## Calculated effective hole mass, mean nearest-neighbour distance and formation energy of crystals of space group C2/m

Here we look at 8 crystals of space group C2/m. For each one, LDA calculations in CP2K 2026.2 gave the effective hole mass, mean nearest-neighbour distance and formation energy shown in the table.

| crystal | hole mass (mₑ) | mean nearest-neighbour distance (Å) | formation energy (eV/atom) |
|---|---|---|---|
| Na2In3AgS6 | 0.4 | 2.64 | -0.85 |
| MoSeS | 0.8 | 2.42 | -0.90 |
| Ga2Se5 | 0.7 | 2.42 | -0.39 |
| Bi4BrNO4 | 0.8 | 2.32 | -0.79 |
| Y2ScGaN4 | 0.5 | 2.23 | -1.66 |
| ZnGe2O3 | 1.1 | 1.98 | -1.33 |
| Ge3PbO8 | 1.5 | 1.89 | -1.72 |
| In2Ge2O7 | 1.2 | 1.80 | -1.90 |

The effective hole mass ranges from 0.4 mₑ for Na2In3AgS6 up to 1.5 mₑ for Ge3PbO8. Crystals with a larger effective hole mass mostly have a smaller mean nearest-neighbour distance. An exception is MoSeS: its effective hole mass is larger than that of Y2ScGaN4 (0.8 mₑ against 0.5 mₑ), yet its mean nearest-neighbour distance is larger (2.42 Å against 2.23 Å). Mean effective hole mass: 1.3 mₑ for the 3 crystals that contain germanium, 0.6 mₑ for all others.

These calculations say nothing about whether each crystal can actually be made. Some exist only on paper.